Listed below are the density and maximum zone-centre phonon frequency without LO shift of 10 crystals with the zinc-blende structure, as calculated with PBEsol in ABINIT 10.8.3.

```
crystal	density (g/cm³)	max. phonon at Γ, no LO shift (cm⁻¹)
BP	3.00	811
BAs	5.25	691
AlN	3.25	656
AlSb	4.23	312
InP	4.76	296
GaAs	5.29	262
GaSb	5.56	218
GePb	7.33	178
CdTe	5.82	143
HgTe	7.84	111
```

The density is highest for HgTe (7.84 g/cm³) and lowest for BP (3.00 g/cm³). Crystals with a higher maximum zone-centre phonon frequency without LO shift tend to have a lower density. An exception to this tendency is provided by BAs and AlSb: BAs has the higher maximum zone-centre phonon frequency without LO shift of the two (691 cm⁻¹ against 312 cm⁻¹), yet its density (5.25 g/cm³) is higher than that of AlSb (4.23 g/cm³).